Crystals of space group P2/m: calculated longitudinal speed of sound, shear modulus and formation energy

For 8 crystals of space group P2/m I computed the longitudinal speed of sound, shear modulus and formation energy with MACE-MPA-0. The calculations were carried out in MACE, and the table summarizes the results.

\begin{tabular}{lrrr}
\hline
crystal & longitudinal speed of sound (km/s) & shear modulus (GPa) & formation energy (eV/atom) \\
\hline
Cd2Sn4Se3S3 & 3.721 & 18.2 & -0.4374 \\
CaIn2C2 & 4.417 & 26.7 & 0.8015 \\
CrCoSn2 & 4.583 & 51.2 & 0.0828 \\
TaNbAs4 & 5.336 & 79.5 & -0.5097 \\
YScIn2N4 & 6.110 & 80.0 & -0.7555 \\
SrLi8MgB4O12 & 6.972 & 34.5 & -2.5174 \\
Y6ScInN8 & 7.155 & 109.6 & -1.4951 \\
SiGe3O8 & 8.639 & 145.4 & -2.0192 \\
\hline
\end{tabular}

As a rule, though not without exception, a crystal with a higher longitudinal speed of sound has a lower formation energy here. This does not hold for CaIn2C2 and Cd2Sn4Se3S3. Although CaIn2C2 has the higher longitudinal speed of sound (4.417 km/s against 3.721 km/s), its formation energy (0.8015 eV/atom) is higher than that of Cd2Sn4Se3S3 (-0.4374 eV/atom). In this set, the formation energy is highest for CaIn2C2 and lowest for SrLi8MgB4O12, at 0.8015 eV/atom and -2.5174 eV/atom respectively.